Below are 11 point defects in crystals that contain zinc. For each one, the table shows the distance to the site's neighbours and change in volume per atom that come out of our PET-OMAD-S calculations in UPET 0.3.1.

```
crystal     crystal structure                      defect  mean distance to neighbours (Å)  change in volume (%)
Mg3Zn5O8                 P3m1   Y-doped, cell of 48 atoms                             2.15                 1.854
MgZnO2                     Cm  Cl-doped, cell of 36 atoms                             2.41                 3.955
ZnCu2SiSe4                I-4  Al-doped, cell of 32 atoms                             2.42                 0.384
TaZnB4                   Pmmm  Cd-doped, cell of 24 atoms                             2.49                 2.350
Zn2SeS                  P-4m2  Cd-doped, cell of 32 atoms                             2.50                 1.585
Zn3SeS2                   R3m                    8.33% Cl                             2.57                 1.320
Lu2Zn17                  R-3m  Al-doped, cell of 38 atoms                             2.60                 0.419
Zn6Ni5Au                 Pmmm  Pd-doped, cell of 24 atoms                             2.61                 1.707
Sr2ZnBiP               P2_1/m  Sb-doped, cell of 30 atoms                             2.65                −0.596
TiZnNiCu                 P4mm                      25% Fe                             2.70                −0.483
Mg2Zn3Te5                 R3m  Cl-doped, cell of 40 atoms                             2.76                −0.573
```

Change in volume per atom and distance to the site's neighbours tend to pull in opposite directions here: a larger change in volume per atom usually comes with a smaller distance to the site's neighbours. Not every pair follows it. Pd-doped Zn6Ni5Au has a change in volume per atom of 1.707 % and Al-doped ZnCu2SiSe4 one of 0.384 %, but the distance to the site's neighbours of Pd-doped Zn6Ni5Au is 2.61 Å, which is larger than the 2.42 Å of Al-doped ZnCu2SiSe4. Of all these crystals, Y-doped Mg3Zn5O8 shows the smallest distance to the site's neighbours at 2.15 Å, while Cl-doped Mg2Zn3Te5 reaches 2.76 Å, the largest distance to the site's neighbours here.